This table collects calculated values for 6 crystals of space group Pm-3m. The properties shown are lattice parameter a and Debye temperature, and every value comes from r2SCAN+D3(BJ) calculations in GPAW 26.7.0.

```
crystal	a (Å)	elastic Debye temperature (K)
K3NaH4	5.424	360
Na4HF3	4.611	515
SrB6	4.175	892
CaB6	4.123	941
Na4H3F	4.689	527
KNa3H4	5.022	459
```

The Debye temperature spans a range from 360 K for K3NaH4 up to 941 K for CaB6. These are the lowest and highest values in the table. There is a tendency in the table: where the lattice parameter a is larger, the Debye temperature is usually lower. It is a tendency, not a strict law, so some crystals may not follow it. Na4H3F does not follow this pattern. Its lattice parameter a of 4.689 Å is larger than the 4.611 Å of Na4HF3, yet its Debye temperature, 527 K, is higher than that of Na4HF3 (515 K).